# The surface energy and mean nearest-neighbour distance of films with (001) faces that contain tin

Below, the surface energy and mean nearest-neighbour distance of 10 films with (001) faces that contain tin are shown. These values were obtained from MACE-MPA-0 calculations in MACE 0.3.16.

```
crystal         crystal structure    film  surface energy (J/m²)  mean nearest-neighbour distance (Å)
SnO2(001)                  rutile   4.9 Å                   1.97                                 1.98
MgSn2O5(001)                 Cmcm   5.1 Å                   1.68                                 1.98
CdSnO3(001)                  Pnma   5.5 Å                   1.02                                 2.08
Cd2Ni3Sn2(001)               C2/m   9.8 Å                   0.79                                 2.57
RhSn(001)                   P2_13  10.2 Å                   0.92                                 2.68
PtSn4(001)                   Ccce   9.8 Å                   0.53                                 2.72
SnSe(001)               rock salt   6.0 Å                   0.07                                 2.72
Ti3Sn(001)                   Cmcm   9.5 Å                   1.47                                 2.84
Ag3Sn(001)                   Pmmn  15.8 Å                   0.55                                 2.96
Sn(001)                  I4_1/amd  12.1 Å                   0.42                                 3.09
```

- The surface energy ranges from 0.07 J/m² for SnSe(001) to 1.97 J/m² for SnO2(001).
- On the whole, the surface energy is lower in crystals whose mean nearest-neighbour distance is larger. The trend is not without exceptions.
- Ti3Sn(001) is an exception. Its mean nearest-neighbour distance is larger than that of Cd2Ni3Sn2(001) (2.84 Å against 2.57 Å). Yet its surface energy, 1.47 J/m², is higher than that of Cd2Ni3Sn2(001), 0.79 J/m².
- A further exception is given by Ag3Sn(001) and SnSe(001). The mean nearest-neighbour distance of Ag3Sn(001) is larger, 2.96 Å compared with 2.72 Å. Its surface energy, however, is higher: 0.55 J/m² for Ag3Sn(001), 0.07 J/m² for SnSe(001).
- If only the 3 crystals that contain oxygen are taken, the mean surface energy is 1.56 J/m². For the others, the mean is 0.68 J/m².
- A close pair in mean nearest-neighbour distance is formed by RhSn(001) and SnSe(001), with 2.68 Å and 2.72 Å. In surface energy they are clearly apart: 0.92 J/m² and 0.07 J/m².